Using GPAW with r2SCAN, the distance to the site's neighbours and change in volume per atom were calculated for 8 point defects in crystals that contain silicon, and the results are gathered in the table.

| crystal | crystal structure | defect | mean distance to neighbours (Å) | change in volume (%) |
|---|---|---|---|---|
| TiSi2 | Fddd | 25% V | 2.628 | -2.7 |
| PtSi | Pnma | 25% Al | 2.630 | 0.4 |
| SiC | wurtzite | 25% N | 1.896 | -1.7 |
| Si7Ge2C3 | Cm | Bi-doped, cell of 36 atoms | 2.567 | 2.2 |
| Pd2Si | P-62m | 16.7% Ga | 2.543 | 1.1 |
| HfSiC2 | P3m1 | 8.33% P | 2.432 | 4.1 |
| ZrNb3Si2C6 | P3m1 | 16.7% N | 1.790 | -1.8 |
| Si5Ge7 | P3m1 | 20% P | 2.394 | 0.1 |

The change in volume per atom spans from -2.7 % for TiSi2 with 25% V up to 4.1 % for HfSiC2 with 8.33% P. Within this table, the distance to the site's neighbours and the change in volume per atom show no clear relation to each other. With a distance to the site's neighbours of 2.628 Å for TiSi2 with 25% V and 2.630 Å for PtSi with 25% Al, the two are almost alike in this respect, but their change in volume per atom is quite different: -2.7 % against 0.4 %.